For 8 crystals of space group P3m1, the table lists band gap, effective hole mass and effective electron mass. These are calculated values, obtained with PBE+D3 in CP2K 2026.2.

```json
[
  {"crystal": "Si5SnC6", "band gap (eV)": 0.83, "hole mass (mₑ)": 0.62, "electron mass (mₑ)": 0.43},
  {"crystal": "Sn3SeS5", "band gap (eV)": 0.78, "hole mass (mₑ)": 0.65, "electron mass (mₑ)": 0.38},
  {"crystal": "Al6AsP5", "band gap (eV)": 1.36, "hole mass (mₑ)": 0.39, "electron mass (mₑ)": 0.33},
  {"crystal": "AlGaInP3", "band gap (eV)": 0.84, "hole mass (mₑ)": 0.29, "electron mass (mₑ)": 0.13},
  {"crystal": "Ag2PbAsI", "band gap (eV)": 0.46, "hole mass (mₑ)": 0.27, "electron mass (mₑ)": 0.13},
  {"crystal": "Ga3AsP2", "band gap (eV)": 0.96, "hole mass (mₑ)": 0.15, "electron mass (mₑ)": 0.07},
  {"crystal": "Zn2CdTe3", "band gap (eV)": 0.79, "hole mass (mₑ)": 0.18, "electron mass (mₑ)": 0.07},
  {"crystal": "AlIn2AsP2", "band gap (eV)": 0.49, "hole mass (mₑ)": 0.13, "electron mass (mₑ)": 0.06}
]
```

The band gap is largest for Al6AsP5, at 1.36 eV, and smallest for Ag2PbAsI, at 0.46 eV. The band gap does not follow the effective electron mass in any clear way in this set.